**Outward shift of the neighbours and density of states near the Fermi level computed for point defects in crystals that contain phosphorus**

Values of outward shift of the neighbours and density of states near the Fermi level for 10 point defects in crystals that contain phosphorus follow. They were calculated with r2SCAN+rVV10 in the unnamed plane-wave code.

```
crystal    crystal structure                                                                 defect  mean outward shift of neighbours (Å)  DOS within 0.4 eV of the Fermi level (states/eV per atom)
V5P3N               P6_3/mcm                              V vacancy (8-fold site), cell of 35 atoms                                -0.078                                                      0.747
MoP                  WC type                                           Mo vacancy, cell of 35 atoms                                -0.037                                                      0.378
Sc7P3                 P6_3mc                                            P vacancy, cell of 39 atoms                                -0.030                                                      0.923
TaNbAsP                 Imm2                                    Ta-on-Nb antisite, cell of 36 atoms                                -0.003                                                      0.191
LiNi2P2               I4/mmm                                            P vacancy, cell of 24 atoms                                 0.025                                                      0.512
Co2P                  I4/mmm  Co vacancy, +1.5% biaxial strain in the (001) plane, cell of 23 atoms                                 0.030                                                      0.565
SrCaCu2P2              P-3m1                                           Cu vacancy, cell of 23 atoms                                 0.042                                                      0.163
VCrP2Se8                  C2                                     Cr-on-P antisite, cell of 36 atoms                                 0.074                                                      0.201
CaCuP               P6_3/mmc                                            P vacancy, cell of 23 atoms                                 0.119                                                      0.292
InBP2                   P3m1                              P vacancy (4-fold site), cell of 35 atoms                                 0.342                                                      0.118
```

- On the whole, the outward shift of the neighbours is smaller where the density of states near the Fermi level is higher.
- The trend does not hold for the Co vacancy in Co2P and the Mo vacancy in MoP. The Co vacancy in Co2P has the higher density of states near the Fermi level, 0.565 states/eV per atom against 0.378 states/eV per atom, but its outward shift of the neighbours is larger, 0.030 Å against -0.037 Å.
- The tendency fails for the P vacancy in CaCuP and the Ta-on-Nb antisite in TaNbAsP too: although the density of states near the Fermi level of the P vacancy in CaCuP (0.292 states/eV per atom) is higher than that of the Ta-on-Nb antisite in TaNbAsP (0.191 states/eV per atom), its outward shift of the neighbours (0.119 Å) is larger than that of the Ta-on-Nb antisite in TaNbAsP (-0.003 Å).
- At 0.342 Å, the outward shift of the neighbours of the P vacancy in InBP2 is the largest outward shift of the neighbours in the table. At -0.078 Å, that of the V vacancy in V5P3N is the smallest outward shift of the neighbours.